Values of change in volume per atom and density of states near the Fermi level for 10 point defects in crystals that contain arsenic are given below. They were computed with VASP 6.6.1 using r2SCAN.

```
crystal,crystal structure,defect,change in volume (%),DOS within 0.4 eV of the Fermi level (states/eV per atom)
Ga2SbAs,R3m,"P-doped, cell of 32 atoms",-2.3,0.03
BaPd2As2,P4/mmm,25% Sb,4.3,0.49
TaNb3As2P2,C2,12.5% Se,0.6,0.26
In4Sb2AsP,Cm,"12.5% Si, +3% biaxial strain in the (001) plane",-1.6,0.12
Al5InAs6,P-3m1,5% Pb,2.3,0.23
BaCu2As2,I4/mmm,"Sn-doped, cell of 25 atoms",1.4,0.40
Al4SbAs2N,Pmm2,"P-doped, cell of 32 atoms",-0.7,0.06
InAs,rock salt,12.5% Si,-0.2,0.49
ThSc3As4,Pm-3m,"La-doped, cell of 32 atoms",0.3,0.25
ZrCuSiAs,P4/nmm,"P-doped, cell of 32 atoms",-0.7,0.17
```

A larger change in volume per atom mostly goes with a higher density of states near the Fermi level. One exception: change in volume per atom is 2.3 % for Al5InAs6 with 5% Pb and -0.2 % for InAs with 12.5% Si, while density of states near the Fermi level is 0.23 states/eV per atom for Al5InAs6 with 5% Pb and 0.49 states/eV per atom for InAs with 12.5% Si, so the density of states near the Fermi level of Al5InAs6 with 5% Pb is lower despite its larger change in volume per atom. The largest change in volume per atom in the table is that of BaPd2As2 with 25% Sb (4.3 %), the smallest that of P-doped Ga2SbAs (-2.3 %). Crystals that contain antimony (3 entries) have a mean change in volume per atom of -1.5 %, the others one of 1.1 %.